Below are density of states near the Fermi level and maximum atomic spin moment of 9 point defects in crystals that contain iron. None of the values is measured. They were computed in VASP 6.6.1 with PBEsol. All crystal structures come from an earlier relaxation with PBE.

| crystal | crystal structure | defect | DOS within 0.4 eV of the Fermi level (states/eV per atom) | max. spin moment of an atom (μB) |
|---|---|---|---|---|
| AlFe | CsCl type | Sn-doped, cell of 32 atoms | 1.081 | 0.868 |
| FeNiB2 | Pmn2_1 | 25% Mn | 0.529 | 1.168 |
| Li4Fe3MoP4 | Amm2 | Li vacancy (next to 4 Fe and 5 P), cell of 23 atoms | 0.569 | 1.444 |
| TiFe6Ge6 | P6/mmm | 5.56% Si | 0.967 | 1.610 |
| HfFe2 | cubic Laves | Pt-doped, cell of 24 atoms | 0.872 | 1.913 |
| FeMoAs2 | Pmn2_1 | 25% W | 0.715 | 1.947 |
| Fe2Ni3 | R-3m | 16.7% Mn | 1.345 | 2.551 |
| Fe5Co2 | Fmmm | 12.5% Zn | 0.960 | 2.579 |
| FeNi4Ir2Ge | Pmmm | 25% Cu, −0.5% biaxial strain in the (100) plane | 0.857 | 2.870 |

The largest maximum atomic spin moment belongs to FeNi4Ir2Ge with 25% Cu, at 2.870 μB. The smallest belongs to Sn-doped AlFe, at 0.868 μB. In this set, the maximum atomic spin moment does not follow the density of states near the Fermi level in any clear way. TiFe6Ge6 with 5.56% Si and Fe5Co2 with 12.5% Zn have nearly the same density of states near the Fermi level: 0.967 states/eV per atom and 0.960 states/eV per atom. Their maximum atomic spin moments differ clearly: 1.610 μB and 2.579 μB.